# Computed band gap, electron affinity, mean nearest-neighbour distance and ionisation energy of single layers that contain tellurium

Calculated values (WC, SIESTA 5.4.2) of the band gap, electron affinity, mean nearest-neighbour distance and ionisation energy are listed for 7 single layers that contain tellurium.

\begin{tabular}{lrrrr}
\hline
crystal & band gap (eV) & electron affinity (eV) & mean nearest-neighbour distance (Å) & ionisation energy (eV) \\
\hline
BiSb5Te9 & 0.8 & 4.3 & 3.038 & 5.04 \\
CdBi2Te4 & 0.9 & 4.4 & 3.038 & 5.29 \\
MnBi2Te4 & 0.9 & 4.0 & 2.983 & 4.84 \\
GeBiSbTe4 & 0.9 & 4.1 & 2.987 & 5.04 \\
PbBi2Te4 & 1.1 & 4.4 & 3.133 & 5.50 \\
InTe & 1.7 & 3.7 & 2.816 & 5.39 \\
Ga2TeS & 1.8 & 3.7 & 2.445 & 5.50 \\
\hline
\end{tabular}

Ionisation energy and band gap mostly rise together: a higher ionisation energy usually means a larger band gap. An exception: the ionisation energy of BiSb5Te9 is higher than that of MnBi2Te4 (5.04 eV against 4.84 eV), but its band gap is smaller (0.8 eV against 0.9 eV).